**Progress table: band gaps of crystals that contain tin**

The table below lists the band gaps I have calculated so far for 15 crystals that contain tin, using PBEsol in GPAW 26.7.0. The starting point was a set of structures relaxed earlier with r2SCAN. I list the mean atomic mass for reference. It comes from the chemical formula, not from the calculations.

<table>
<tr><th>crystal</th><th>structure</th><th>mean atomic mass (u)</th><th>band gap (eV)</th></tr>
<tr><td>Si3SnO8</td><td>C2/m</td><td>28</td><td>3.44</td></tr>
<tr><td>SrCaSn2O6</td><td>Pmma</td><td>46</td><td>1.93</td></tr>
<tr><td>SnSiO4</td><td>Cmmm</td><td>35</td><td>1.92</td></tr>
<tr><td>SiGe2SnO8</td><td>P-1</td><td>35</td><td>1.87</td></tr>
<tr><td>Ba4SnPbO8</td><td>Cmmm</td><td>72</td><td>1.83</td></tr>
<tr><td>Ge3SnO8</td><td>C2/m</td><td>39</td><td>1.28</td></tr>
<tr><td>ZnSnO3</td><td>R3c</td><td>46</td><td>1.22</td></tr>
<tr><td>Si7Sn</td><td>P-4m2</td><td>39</td><td>0.25</td></tr>
<tr><td>Zn2GeSnAs4</td><td>I-42m</td><td>78</td><td>0.00</td></tr>
<tr><td>Si5Sn2Pb</td><td>Cmm2</td><td>73</td><td>0.00</td></tr>
<tr><td>GeSn</td><td>Cm</td><td>96</td><td>0.00</td></tr>
<tr><td>InCuSnO4</td><td>Pmc2_1</td><td>52</td><td>0.00</td></tr>
<tr><td>Nb3Sn</td><td>Cu3Au type</td><td>99</td><td>0.00</td></tr>
<tr><td>Si2Ge2SnC</td><td>Imm2</td><td>55</td><td>0.00</td></tr>
<tr><td>ZnSnN2</td><td>Ima2</td><td>53</td><td>0.00</td></tr>
</table>

As far as I can see, the band gap tends to run against the mean atomic mass: where the mean atomic mass is higher, the band gap is usually smaller. The trend fails for Ba4SnPbO8 and Si7Sn. Ba4SnPbO8 leads in mean atomic mass, 72 u to 39 u, and yet its band gap of 1.83 eV is larger than the 0.25 eV of Si7Sn. Another exception comes from SrCaSn2O6 and SiGe2SnO8. Although SrCaSn2O6 has the higher mean atomic mass of the two (46 u versus 35 u), its band gap (1.93 eV) is larger than that of SiGe2SnO8 (1.87 eV).

As is usual for PBEsol, the calculated band gaps are likely smaller than measured ones.